Calculated formation energy and mean nearest-neighbour distance of crystals of four elements

The table lists the formation energy and mean nearest-neighbour distance of 20 crystals of four elements, calculated with PBE in VASP.

\begin{tabular}{lrrr}
\hline
crystal & structure & formation energy (eV/atom) & mean nearest-neighbour distance (Å) \\
\hline
LiFePO4 & R-3 & -1.8867 & 1.667 \\
CaIn2Si2O8 & P-3c1 & -2.3559 & 1.754 \\
Y2AlFeO6 & Fm-3m & -2.6712 & 2.007 \\
Sc2TaNbO8 & Pmmm & -3.1070 & 2.011 \\
NaRu2BiO6 & P4mm & -1.0633 & 2.054 \\
Sr2ScTaO6 & P4/mmm & -3.1466 & 2.150 \\
Ti3Ta3C4N2 & P4mm & -1.0070 & 2.178 \\
K3Nb2BiO9 & P4mm & -2.0422 & 2.186 \\
Ba2LiAgF6 & Fm-3m & -2.9634 & 2.197 \\
KYHf2O6 & P4/mmm & -3.1980 & 2.201 \\
Hf4W2C3N3 & Pm & -0.9405 & 2.208 \\
Zn3CdSe2S2 & Fmm2 & -0.7067 & 2.426 \\
TaNbAsP & Pmm2 & -0.7942 & 2.562 \\
AlGa3Bi3P & Cm & -0.0365 & 2.588 \\
GeSnSb4Se8 & Cm & -0.2180 & 2.663 \\
ZnCd2Hg2Te5 & R3m & -0.3281 & 2.812 \\
CaZrAu2Sn2 & R3m & -0.6379 & 2.818 \\
Sc2Zn4CoPb4 & Pmm2 & -0.0661 & 2.829 \\
CaZrAg2Pb2 & P-62m & -0.1877 & 2.964 \\
Sr3Ca5In2Bi2 & Fmm2 & -0.5194 & 3.304 \\
\hline
\end{tabular}

As a rule, though not always, a larger mean nearest-neighbour distance comes with a higher formation energy. KYHf2O6 does not follow this pattern: its mean nearest-neighbour distance is larger than that of LiFePO4 (2.201 Å against 1.667 Å), yet its formation energy is lower (-3.1980 eV/atom against -1.8867 eV/atom). Likewise, Sr3Ca5In2Bi2 has a larger mean nearest-neighbour distance than AlGa3Bi3P (3.304 Å and 2.588 Å respectively), although its formation energy, -0.5194 eV/atom, is lower than the -0.0365 eV/atom found for AlGa3Bi3P. The largest mean nearest-neighbour distance here belongs to Sr3Ca5In2Bi2 (3.304 Å), and the smallest to LiFePO4 (1.667 Å). With nearly identical mean nearest-neighbour distance (2.178 Å for Ti3Ta3C4N2, 2.201 Å for KYHf2O6), the two crystals still show a clear difference in formation energy: -1.0070 eV/atom and -3.1980 eV/atom respectively.